## Calculated formation energy, band gap, effective hole mass and effective electron mass for crystals that contain zinc

For each of 8 crystals that contain zinc, the formation energy, band gap, effective hole mass and effective electron mass were calculated with LDA in VASP and entered in the table below.

```
crystal	structure	formation energy (eV/atom)	band gap (eV)	hole mass (mₑ)	electron mass (mₑ)
Zn2Cd4Te4SeS	C2	-0.4314	0.527	0.142	0.1
Zn3Te2Se	P3m1	-0.4554	0.557	0.179	0.1
Zn5CdHg2S8	Pm	-0.6788	0.894	0.321	0.1
Mg4ZnCdSe6	P3m1	-1.0151	1.431	0.444	0.1
Mg3Zn5Te6Se2	R3m	-0.6098	0.758	0.294	0.2
Mg3ZnS4	P3m1	-1.3481	2.649	0.583	0.2
Mg4ZnCdO6	P2/m	-2.5275	2.636	1.028	0.3
MgZn4PbS6	R3m	-0.8645	0.588	0.526	0.9
```

Sorting the table by formation energy shows the band gap decreasing for the most part. The tendency fails for Zn5CdHg2S8 relative to MgZn4PbS6: the formation energy is higher for Zn5CdHg2S8 (-0.6788 eV/atom, as against -0.8645 eV/atom), whereas the band gap is larger (0.894 eV, as against 0.588 eV).

Dividing the table by whether the crystals contain tellurium gives a mean band gap of 0.614 eV for the 3 that do and 1.640 eV for those that do not. Of the crystals in the table, Mg3ZnS4 has the largest band gap, at 2.649 eV, and Zn2Cd4Te4SeS the smallest, at 0.527 eV.